### Calculated lattice parameter c, mean nearest-neighbour distance and density across crystals of the WC type

The lattice parameter c, mean nearest-neighbour distance and density of 7 crystals of the WC type fill the table below. None of these numbers is measured. VASP 6.6.1 computes them all with PBE.

| crystal | c (Å) | mean nearest-neighbour distance (Å) | density (g/cm³) |
|---|---|---|---|
| MgZr | 5.5242 | 3.0554 | 4.30 |
| PdIr | 4.5547 | 2.7445 | 16.69 |
| HfRe | 4.2337 | 2.7932 | 16.58 |
| TiSe | 3.3971 | 2.6065 | 6.10 |
| TiS | 3.2200 | 2.4798 | 4.46 |
| TiO | 2.8358 | 2.1618 | 5.41 |
| CrC | 2.6228 | 2.0383 | 6.41 |

Crystals with a larger lattice parameter c mostly have a larger mean nearest-neighbour distance as well. With a lattice parameter c of 4.5547 Å, PdIr outranks HfRe at 4.2337 Å. Its mean nearest-neighbour distance, however, comes out smaller: 2.7445 Å for PdIr against 2.7932 Å for HfRe.